# Young's modulus and longitudinal speed of sound of crystals of four elements

The following values of the Young's modulus and longitudinal speed of sound refer to 11 crystals of four elements and were obtained from PET-OMat-S calculations performed with UPET.

```
crystal      structure  Young's modulus (GPa)  longitudinal speed of sound (km/s)
MnZn2Cd3O6          Cm                     69                                 4.9
TiTa2VO8          P2/m                    212                                 6.4
TiNiGePb        Pmn2_1                     76                                 3.5
Ag4Bi4Se7S         R3m                     46                                 3.2
Ga2InAs2P         Imm2                     87                                 4.7
ZnIn2Te2Se2       Fmm2                     39                                 3.0
Al3NiCuRu         P3m1                     88                                 5.5
V2Mo8Si3Ge3         C2                    275                                 6.5
Ti2Ta2VN5        P-6m2                    487                                 7.7
NaInPtPb         F-43m                     36                                 2.8
Sr2PdWO6         Fm-3m                    135                                 5.4
```

For most pairs of crystals in the table, the one with the higher longitudinal speed of sound also has the higher Young's modulus. One departure from this pattern concerns MnZn2Cd3O6 and TiNiGePb. The longitudinal speed of sound of MnZn2Cd3O6 is higher (4.9 km/s against 3.5 km/s), while its Young's modulus is lower (69 GPa against 76 GPa). Among the crystals listed, Ti2Ta2VN5 has the highest Young's modulus, at 487 GPa, and NaInPtPb the lowest, at 36 GPa.